The table lists the mean nearest-neighbour distance, band gap and ionisation energy of 8 films that contain arsenic. All values were calculated with PBEsol in the unnamed code.

\begin{tabular}{lrrrrr}
\hline
crystal & crystal structure & film & mean nearest-neighbour distance (Å) & band gap (eV) & ionisation energy (eV) \\
\hline
AlGa2BAs4(11-20) & P3m1 & 3.8 Å & 2.24 & 1.4 & 5.3 \\
Ga4Sb2AsP(11-20) & – & 8 Å, P at the surface & 2.45 & 0.8 & 4.8 \\
Al2GaAs3(11-20) & P3m1 & 4.0 Å & 2.39 & 1.7 & 5.5 \\
KNa2AsO4(100) & I-42m & 14.3 Å & 1.97 & 3.2 & 6.2 \\
In2AsN(110) & – & 9 Å, N at the surface & 2.29 & 0.2 & 4.9 \\
Ga4BSb2As3(11-20) & R3m & 4.0 Å & 2.34 & 1.2 & 5.1 \\
AlGa3As2P2(010) & Cm & 7.9 Å & 2.36 & 1.0 & 5.3 \\
LaAs2(001) & P2\_1/c & 10.2 Å & 2.66 & 0.2 & 3.5 \\
\hline
\end{tabular}

The table shows a tendency. A higher ionisation energy usually comes with a larger band gap. In2AsN(110) does not fit this pattern when set beside Ga4Sb2AsP(11-20). Its ionisation energy is higher, 4.9 eV against 4.8 eV. Its band gap is smaller, 0.2 eV against 0.8 eV.